Calculated lattice parameter c, density and net spin moment per atom of crystals of space group R32

In this example we consider 9 crystals of space group R32. For each of them the lattice parameter c, density and net spin moment per atom were calculated at the PBEsol level using GPAW 26.7.0, and the results are collected in the following table.

| crystal | c (Å) | density (g/cm³) | net moment per atom (μB) |
|---|---|---|---|
| Co5Os | 12.0356 | 12.4 | 0.85 |
| LaRu2BiO6 | 12.6541 | 8.9 | 0.20 |
| CaCeFe2O6 | 12.7446 | 6.1 | 0.54 |
| SrHfFe2O6 | 12.7415 | 7.4 | 0.59 |
| LaFe2BiO6 | 13.0328 | 8.2 | 0.61 |
| VMnO3 | 13.5960 | 5.1 | 1.20 |
| YTiAl2O6 | 12.6122 | 4.9 | 0.10 |
| VFeO3 | 13.6036 | 5.3 | 0.94 |
| VRuO3 | 15.4785 | 6.9 | 0.17 |

The net spin moment per atom ranges from 0.10 μB for YTiAl2O6 to 1.20 μB for VMnO3. For the crystals listed, net spin moment per atom and lattice parameter c appear to be unrelated.